# Calculated surface energy, mean nearest-neighbour distance and density of states near the Fermi level of films with (100) faces

Here we present surface energy, mean nearest-neighbour distance and density of states near the Fermi level for 14 films with (100) faces, all calculated with PBEsol in the unnamed code.

| crystal | crystal structure | film | surface energy (J/m²) | mean nearest-neighbour distance (Å) | DOS within 0.2 eV of the Fermi level (states/eV per atom) |
|---|---|---|---|---|---|
| La3Sc(100) | Imm2 | 9.0 Å | 0.938 | 3.37 | 1.77 |
| Nb2Mo3(100) | C2/m | 6.5 Å | 3.365 | 2.60 | 1.17 |
| TiTa2Si2(100) | P4/mbm | 6.6 Å | 3.092 | 2.51 | 1.09 |
| IrRu(100) | C2/m | 13.2 Å | 2.776 | 2.63 | 1.06 |
| TiIrSi2(100) | Pmn2_1 | 3.9 Å | 1.716 | 2.44 | 0.94 |
| Co2W2SeC(100) | Pmn2_1 | 3.8 Å | 1.446 | 2.04 | 0.90 |
| Hf3Ge2(100) | P4/mbm | 14.2 Å | 2.389 | 2.68 | 0.81 |
| HfTiSi2(100) | Pmn2_1 | 3.7 Å | 2.185 | 2.51 | 0.72 |
| TiSiGe(100) | C2/c | 4.2 Å | 1.645 | 2.46 | 0.67 |
| TiGe2(100) | Fddd | 8.7 Å | 1.772 | 2.55 | 0.65 |
| NbWO4(100) | Cmmm | 3.5 Å | 1.509 | 1.94 | 0.60 |
| Co3Pd2PtO6(100) | C2/m | 14.7 Å | 1.811 | 1.90 | 0.44 |
| RuB2(100) | Pmmn | 14.2 Å | 2.902 | 1.90 | 0.26 |
| AlBP2(100) | C2/m | 11.8 Å | 0.801 | 2.00 | 0.23 |

As a general tendency, the mean nearest-neighbour distance is larger in crystals whose density of states near the Fermi level is higher. Compare TiTa2Si2(100) and Hf3Ge2(100): the density of states near the Fermi level is higher for TiTa2Si2(100) (1.09 states/eV per atom against 0.81 states/eV per atom), while the mean nearest-neighbour distance of TiTa2Si2(100) is smaller (2.51 Å against 2.68 Å). La3Sc(100) shows the highest density of states near the Fermi level in the table, at 1.77 states/eV per atom, while AlBP2(100) shows the lowest, at 0.23 states/eV per atom.